Table of band gaps for 12 crystals that contain magnesium. The calculations were done in GPAW with HSE06@PBE. Structures come from an earlier relaxation with PBE. Mean atomic mass comes straight from the formula, not from the calculations.

\begin{tabular}{lrr}
\hline
crystal & band gap (eV) & mean atomic mass (u) \\
\hline
MgZn5Pb2Te8 (P3m1) & 1.4 & 111.65 \\
BaMgSe2 (R-3m) & 2.7 & 79.89 \\
MgZnCd2Se4 (Pm) & 1.8 & 78.80 \\
MgZn3Se4 (P3m1) & 2.3 & 67.04 \\
MgMoPb2O6 (C2/m) & 2.7 & 63.06 \\
Mg4TeSeS2 (Pm) & 2.7 & 45.99 \\
Mg2Zn2Cd2SO5 (Cm) & 1.1 & 43.02 \\
MgCdGe2O6 (R3) & 3.9 & 37.80 \\
BaSr2MgSi2O8 (P-3m1) & 6.5 & 37.22 \\
MgZnGeO4 (I2\_12\_12\_1) & 4.2 & 32.33 \\
Mg2ZnO3 (Immm) & 4.5 & 27.00 \\
CaMgF4 (I4\_1md) & 8.8 & 23.40 \\
\hline
\end{tabular}

The band gap of CaMgF4 is largest in the table at 8.8 eV, while that of Mg2Zn2Cd2SO5 is smallest at 1.1 eV. There is a general tendency for a larger band gap to come with a lower mean atomic mass. Not every pair follows it. For BaMgSe2 the band gap is 2.7 eV and for Mg2Zn2Cd2SO5 it is 1.1 eV, but the mean atomic mass of BaMgSe2 (79.89 u) is higher than that of Mg2Zn2Cd2SO5 (43.02 u). Splitting the table: the 6 crystals that contain zinc average 2.5 eV in band gap, the rest 4.5 eV.